The volume per atom and density of 15 crystals that contain zirconium were calculated with PBE by means of VASP. The values are reported in the table below. Unlike the other quantities, the mean atomic mass follows from the formula and is not a calculated result.

| crystal | structure | volume per atom (Å³) | mean atomic mass (u) | density (g/cm³) |
|---|---|---|---|---|
| ZrSnTe3 | cubic perovskite | 35.16 | 119 | 5.6 |
| Zr2Pb3C3 | Cmmm | 28.69 | 105 | 6.1 |
| ZrPdSe4 | I4/mmm | 25.59 | 86 | 5.6 |
| SrZrO2 | P6/mmm | 22.15 | 53 | 4.0 |
| Zr7Ge | Im-3m | 21.82 | 89 | 6.8 |
| Zr2Ta | cubic Laves | 21.26 | 121 | 9.5 |
| Zr7B | Fm-3m | 20.96 | 81 | 6.4 |
| CaZr2N2 | P4/mmm | 17.08 | 50 | 4.9 |
| Zr2H3 | P6/mmm | 16.63 | 37 | 3.7 |
| ZrF2 | P1 | 15.79 | 43 | 4.5 |
| ZrO2 | C2/m | 15.11 | 41 | 4.5 |
| CaZr2N3 | P6/mmm | 14.35 | 44 | 5.1 |
| Mg3ZrN3 | Pm-3m | 12.71 | 29 | 3.8 |
| ZrHf2C3 | Immm | 12.70 | 81 | 10.6 |
| ZrC2 | Cmcm | 10.14 | 38 | 6.3 |

The values of the volume per atom extend from 10.14 Å³, obtained for ZrC2, up to 35.16 Å³, obtained for ZrSnTe3. In general, a larger volume per atom is accompanied by a higher mean atomic mass, although the relation is not strict. Comparison of Zr2H3 with ZrHf2C3 shows a departure from this pattern. The volume per atom of Zr2H3 is larger (16.63 Å³ compared with 12.70 Å³), whereas its mean atomic mass is lower (37 u compared with 81 u). Another deviation is observed for ZrPdSe4 and Zr2Ta. Of the two, the larger volume per atom belongs to ZrPdSe4, at 25.59 Å³ against 21.26 Å³, whereas the mean atomic mass of ZrPdSe4 is lower, at 86 u against 121 u.